## A table of minimum direct gaps for crystals of four elements

I calculated the minimum direct gaps of 12 crystals of four elements with optB88-vdW. The program used was CP2K. The results are collected in the table. The structures used here come from an earlier relaxation with r2SCAN+D3(BJ). The mean atomic mass column was not calculated. It comes from the formula of each crystal.

| crystal | mean atomic mass (u) | minimum direct gap (eV) |
|---|---|---|
| K2ZnSiH8 (P3m1) | 15.0 | 2.3 |
| Na4SrTe2F2 (P4/mmm) | 52.5 | 0.5 |
| ZrHfSn2S8 (Pm) | 63.6 | 1.3 |
| WMo3Se2S6 (Imm2) | 68.5 | 1.1 |
| WMo3Se4S4 (P3m1) | 76.3 | 0.9 |
| W2Mo2Se3S5 (Cm) | 79.7 | 1.5 |
| Mo4Te3SeS4 (Pm) | 81.2 | 1.1 |
| ZrHf2Te2S4 (C2/m) | 92.4 | 0.8 |
| HfPtSe3S (P3m1) | 107.1 | 1.0 |
| W4TeSe6S (Cm) | 114.1 | 1.3 |
| W3MoTe2Se6 (Pmm2) | 114.7 | 0.8 |
| W3MoTe4Se4 (Cm) | 122.8 | 1.1 |

In this table, the minimum direct gap and the mean atomic mass are not clearly related.